Listed below are 11 crystals of three elements with their band gaps. These are calculated values, obtained with PBE0+D3(BJ)-ATM in the unnamed plane-wave code. For the structures themselves, I relied on an earlier relaxation with PBE. Unlike the other columns, the mean atomic mass is taken from the formula rather than from the calculations.

```
crystal,structure,band gap (eV),mean atomic mass (u)
HfPdSi,Pnma,0.000,104
Ge3SnC4,C2/m,1.477,48
ZrHfSe4,P-4m2,1.667,98
ScInN2,Fd-3m,3.394,47
ScInN2,R-3m,3.748,47
BiPO4,I4_1/amd,6.460,51
HfSe2O6,P2_1/c,6.476,48
ScPO4,I4_1/amd,7.359,23
LaPO4,I4_1/amd,7.961,39
LuPO4,I4_1/amd,8.459,45
YPO4,I4_1/amd,8.537,31
```

- There is a general tendency for the band gap to be smaller where the mean atomic mass is higher.
- An exception can be seen in BiPO4, whose mean atomic mass (51 u) is higher than that of ScInN2 (Fd-3m) (47 u), while its band gap (6.460 eV) is larger than that of ScInN2 (Fd-3m) (3.394 eV).
- A further exception concerns HfSe2O6 and ScInN2 (R-3m): HfSe2O6 has the higher mean atomic mass of the two (48 u against 47 u), yet its band gap is larger than that of ScInN2 (R-3m) (6.476 eV against 3.748 eV).
- Averaged over the 6 crystals that contain oxygen, the band gap is 7.542 eV. For the remaining crystals it is 2.057 eV.